Calculated volume per atom and density for crystals of two elements

For this comparison I took 13 crystals of two elements and calculated their volume per atom and density with PBE, using VASP 6.6.1. Unlike the other values, the mean atomic mass comes straight from the chemical formula.

| crystal | structure | volume per atom (Å³) | mean atomic mass (u) | density (g/cm³) |
|---|---|---|---|---|
| Pb4H | P-3m1 | 26.5 | 166.0 | 10.4 |
| CuW2 | P6_422 | 15.0 | 143.7 | 15.9 |
| NbSb | wurtzite | 22.2 | 107.3 | 8.0 |
| BaCu | rock salt | 36.6 | 100.4 | 4.6 |
| Cd4Se3 | P-3m1 | 25.9 | 98.1 | 6.3 |
| Zr7B | R-3m | 22.3 | 81.2 | 6.0 |
| Cu4Mo | I4/mmm | 16.2 | 70.0 | 7.2 |
| CaZr | rock salt | 30.7 | 65.7 | 3.5 |
| AlAs4 | P-4m2 | 24.5 | 65.3 | 4.4 |
| Si2Br | P4_2/mmc | 33.0 | 45.4 | 2.3 |
| VBe | rock salt | 11.7 | 30.0 | 4.3 |
| B3P | I4/mmm | 8.8 | 15.9 | 3.0 |
| Be6S | I4/mmm | 14.7 | 12.3 | 1.4 |

I see a general tendency for the mean atomic mass to be higher when the density is higher. It is a tendency, not a law. The tendency does not hold for Cu4Mo compared with BaCu. Although the density of Cu4Mo is higher (7.2 g/cm³ against 4.6 g/cm³), its mean atomic mass, 70.0 u, is lower than the 100.4 u of BaCu. The atoms of BaCu are heavier on average, yet it is less dense than Cu4Mo. The reason is that they take up more room: 36.6 Å³ per atom against 16.2 Å³. Density is the mean atomic mass divided by the volume per atom, so the extra volume more than cancels the extra mass. CuW2 has the highest density here (15.9 g/cm³), while Be6S sits at the other end with 1.4 g/cm³. The 3 crystals that contain copper have a mean density of 9.2 g/cm³, the others one of 5.0 g/cm³.